Calculations with PBEsol in VASP gave the mean nearest-neighbour distance, net spin moment per atom, density and formation energy listed here for 10 crystals of three elements.

| crystal | structure | mean nearest-neighbour distance (Å) | net moment per atom (μB) | density (g/cm³) | formation energy (eV/atom) |
|---|---|---|---|---|---|
| CeFeSi | P4/nmm | 2.500 | 0.056 | 7.1 | -0.634 |
| Al2CoRh | C2/m | 2.493 | 0.156 | 6.9 | -0.471 |
| VWO4 | Pnc2 | 1.955 | 0.280 | 8.0 | -2.208 |
| VSbO4 | I-4m2 | 1.996 | 0.309 | 5.3 | -1.825 |
| V3MoO8 | C2/m | 1.926 | 0.327 | 5.2 | -2.343 |
| EuRu4Sb12 | Im-3 | 2.659 | 0.380 | 8.4 | -0.336 |
| V2CdSe4 | spinel | 2.550 | 0.570 | 5.7 | -0.571 |
| Fe2Ni9Pd | Cmmm | 2.448 | 0.951 | 9.5 | -0.040 |
| MnCu2Sb | Heusler | 2.682 | 0.953 | 8.5 | 0.252 |
| GaFe6Ge2 | P-62m | 2.431 | 1.356 | 8.5 | -0.092 |

A higher formation energy tended to go with a higher density. A counterexample was V2CdSe4 compared with VWO4. Its formation energy of -0.571 eV/atom exceeded the -2.208 eV/atom of VWO4, but its density of 5.7 g/cm³ was lower than the 8.0 g/cm³ of VWO4. For density, the extremes were Fe2Ni9Pd at 9.5 g/cm³ and V3MoO8 at 5.2 g/cm³.